This table contains 10 point defects in crystals that contain magnesium. Their defect formation energy, outward shift of the neighbours and maximum shift of a host atom were computed in UPET with PET-OMat-S.

```
crystal      crystal structure                                      defect  defect formation energy (eV)  mean outward shift of neighbours (Å)  max. shift of a host atom (Å)
Mg2TiGeO6                   R3                Ti vacancy, cell of 39 atoms                          14.4                                  0.23                          0.322
Mg2SiGeN4                 P2_1  Mg vacancy (site 2 of 2), cell of 31 atoms                           6.2                                  0.13                          0.227
Mg2SiSnN4                  I-4         Mg-on-Si antisite, cell of 40 atoms                           5.4                                  0.27                          0.272
Mg2AlIn3O8                R-3m         In-on-Mg antisite, cell of 28 atoms                           3.5                                  0.07                          0.084
Mg3AlPt2                 Fd-3m                Al vacancy, cell of 23 atoms                           2.3                                  0.05                          0.113
MgSnO3                     R-3         Mg-on-Sn antisite, cell of 40 atoms                           2.0                                  0.01                          0.088
BaMg2Zn2Si3              P-4m2                Zn vacancy, cell of 31 atoms                           0.8                                  0.10                          0.213
MgAl3B8                   Pmmm  Al vacancy (site 2 of 2), cell of 47 atoms                           0.5                                  0.02                          0.103
Mg3AsP                    Pmm2          As-on-P antisite, cell of 30 atoms                           0.1                                  0.04                          0.105
Li2Mg                     Cmcm         Li-on-Mg antisite, cell of 36 atoms                           0.0                                  0.00                          0.071
```

Crystals with a larger outward shift of the neighbours tend to have a larger maximum shift of a host atom as well. This tendency is not followed by the In-on-Mg antisite in Mg2AlIn3O8 and the Al vacancy in MgAl3B8. Although the In-on-Mg antisite in Mg2AlIn3O8 has the larger outward shift of the neighbours (0.07 Å, compared with 0.02 Å for the Al vacancy in MgAl3B8), its maximum shift of a host atom of 0.084 Å is smaller than the 0.103 Å of the Al vacancy in MgAl3B8. The smallest maximum shift of a host atom was calculated for the Li-on-Mg antisite in Li2Mg and the largest for the Ti vacancy in Mg2TiGeO6, with values of 0.071 Å and 0.322 Å respectively. All defects are neutral. Their energies are given for atoms exchanged with the pure elements.